I calculated the work function and density of states near the Fermi level of 15 films with (110) faces with revPBE, using GPAW 26.7.0, and the values are collected below. The geometries used here had been relaxed with PBE in advance.

| crystal | crystal structure | film | work function (eV) | DOS within 0.2 eV of the Fermi level (states/eV per atom) |
|---|---|---|---|---|
| FeN(110) | – | 9 Å, Fe at the surface | 4.9 | 0.66 |
| LiGaCuPTe(110) | – | 10 Å, Cu at the surface | 4.8 | 0.28 |
| Fe2NiN3(110) | – | 9 Å, Ni at the surface | 4.7 | 0.70 |
| Ga2SbN(110) | – | 9 Å, N at the surface | 4.6 | 0.66 |
| LiGaAgPTe(110) | – | 10 Å, Ag at the surface | 4.6 | 0.28 |
| ZnPt(110) | P4/mmm | 6.1 Å | 4.6 | 0.37 |
| Au(110) | fcc | 13.3 Å | 4.4 | 0.24 |
| Nb(110) | bcc | 9.4 Å | 4.4 | 1.36 |
| YInPb2P2S2(110) | – | 12 Å, In at the surface | 4.3 | 0.25 |
| AlFe2N3(110) | – | 9 Å, Al at the surface | 4.3 | 0.40 |
| TiVSi4(110) | F222 | 8.1 Å | 4.0 | 0.67 |
| TiCo(110) | – | 8 Å, Ti at the surface | 4.0 | 0.79 |
| NbC(110) | zinc blende | 6.8 Å | 3.8 | 0.32 |
| YAu(110) | CsCl type | 10.2 Å | 3.2 | 0.79 |
| TiN(110) | – | 9 Å, Ti at the surface | 2.9 | 0.40 |

Across these crystals, the work function shows no clear dependence on the density of states near the Fermi level. For the 3 crystals that contain titanium, the work function averages 3.6 eV, while the others average 4.4 eV. At the top of the range in work function is FeN(110) with 4.9 eV, at the bottom TiN(110) with 2.9 eV.